Computed bulk modulus, longitudinal speed of sound and estimated Vickers hardness for crystals that contain gallium

Calculation setup: PET-OMat-S+D3(BJ), code UPET 0.3.1. The table gives bulk modulus, longitudinal speed of sound and estimated Vickers hardness for 9 crystals that contain gallium. Unlike the other columns, mean atomic mass follows from the formula and was not calculated.

| crystal | structure | bulk modulus (GPa) | mean atomic mass (u) | longitudinal speed of sound (km/s) | estimated Vickers hardness (GPa) |
|---|---|---|---|---|---|
| GaAlP2 | R3m | 85 | 39.66 | 6.794 | 7.42 |
| AlGaInN3 | Cm | 163 | 42.26 | 7.008 | 13.04 |
| AlGa3In2N6 | Cm | 159 | 45.82 | 6.723 | 12.83 |
| AlGa4P5 | R3m | 83 | 46.07 | 6.293 | 7.57 |
| AlGa4AsP4 | Cm | 80 | 50.47 | 5.942 | 7.20 |
| AlGa4In2As7 | Imm2 | 63 | 75.71 | 4.564 | 5.01 |
| Ga4InAs5 | I-4 | 62 | 76.83 | 4.489 | 5.08 |
| Ga4Sb2AsP | P-4m2 | 60 | 78.54 | 4.521 | 5.30 |
| Al3Ga2InSb6 | C2 | 51 | 88.81 | 4.176 | 3.98 |

The bulk modulus of AlGaInN3 is the highest in the set (163 GPa), and that of Al3Ga2InSb6 is the lowest (51 GPa). Bulk modulus tends to follow longitudinal speed of sound: the entries with a higher longitudinal speed of sound mostly show a higher bulk modulus. GaAlP2 goes against this: its longitudinal speed of sound is higher than that of AlGa3In2N6 (6.794 km/s against 6.723 km/s), yet its bulk modulus is lower (85 GPa against 159 GPa).